### Defect formation energy, density of states near the Fermi level and outward shift of the neighbours for a set of point defects in crystals that contain cadmium

This table gives the defect formation energy, density of states near the Fermi level and outward shift of the neighbours for 7 point defects in crystals that contain cadmium. The values come from calculations with PBEsol, done in Quantum ESPRESSO 7.5.

| crystal | crystal structure | defect | defect formation energy (eV) | DOS within 0.4 eV of the Fermi level (states/eV per atom) | mean outward shift of neighbours (Å) |
|---|---|---|---|---|---|
| CdCu3S4 | P3m1 | Cu vacancy (site 2 of 3), cell of 31 atoms | 2.0 | 0.69 | 0.09 |
| CdSiAs2 | R3m | Cd vacancy, cell of 27 atoms | 0.3 | 0.32 | -0.49 |
| MgCdAg2 | Heusler | Mg-on-Cd antisite, cell of 32 atoms | -0.2 | 0.28 | -0.03 |
| Li2CdPd | Heusler | Li vacancy, cell of 31 atoms | 1.0 | 0.32 | -0.18 |
| ScCd3 | P6_3/mmc | Cd-on-Sc antisite, cell of 24 atoms | 0.4 | 0.54 | 0.00 |
| CaHfCd6 | P4/mmm | Cd vacancy (site 1 of 2), cell of 31 atoms | 1.3 | 0.64 | 0.01 |
| Cd2SeS | R-3m | Se vacancy, cell of 27 atoms | 1.5 | 0.12 | 0.15 |

The table shows a link between the two properties. A larger outward shift of the neighbours mostly comes with a higher defect formation energy. The tendency fails for the Mg-on-Cd antisite in MgCdAg2 and the Cd vacancy in CdSiAs2. Of the two, the Mg-on-Cd antisite in MgCdAg2 has the larger outward shift of the neighbours, with -0.03 Å against -0.49 Å. But the defect formation energy of the Mg-on-Cd antisite in MgCdAg2 is lower: -0.2 eV against 0.3 eV. The outward shift of the neighbours of the Se vacancy in Cd2SeS is 0.15 Å, the largest in the table. The outward shift of the neighbours of the Cd vacancy in CdSiAs2 is -0.49 Å, the smallest.

The defect energies assume exchange of atoms with the pure elements. The defects are neutral.